Table of surface energy and mean nearest-neighbour distance for films that contain iron

This entry collects surface energy and mean nearest-neighbour distance for 12 films that contain iron. The values come from EAM calculations carried out in LAMMPS.

```
crystal         crystal structure    film  surface energy (J/m²)  mean nearest-neighbour distance (Å)
Fe3Pd(111)             Cu3Au type   6.5 Å                   1.44                                2.571
FeCo2Pt(010)                 C2/m   7.7 Å                   2.57                                2.487
Fe3CoNiPd(010)                 Cm   5.4 Å                   1.72                                2.482
FeCo2(001)                   Cmcm   4.1 Å                   1.80                                2.472
FeCo4(100)                   C2/m  10.7 Å                   2.18                                2.460
Fe4Ni(001)                 I4/mmm  14.2 Å                   1.73                                2.452
Fe2Co(010)                   Fmmm  10.1 Å                   1.66                                2.441
Fe3Co(010)                   Immm   4.0 Å                   1.61                                2.437
FeNi2(110)                 I4/mmm   5.2 Å                   1.88                                2.430
Fe2Ni3(10-11)                R-3m   8.5 Å                   1.86                                2.425
Fe5Co2Ni3(110)               P2/m   8.5 Å                   1.86                                2.412
Fe2Ni(10-10)                P-3m1   3.5 Å                   1.82                                2.369
```

Of the crystals listed, Fe3Pd(111) has the largest mean nearest-neighbour distance (2.571 Å) and Fe2Ni(10-10) the smallest (2.369 Å). No clear trend links the surface energy to the mean nearest-neighbour distance among these crystals.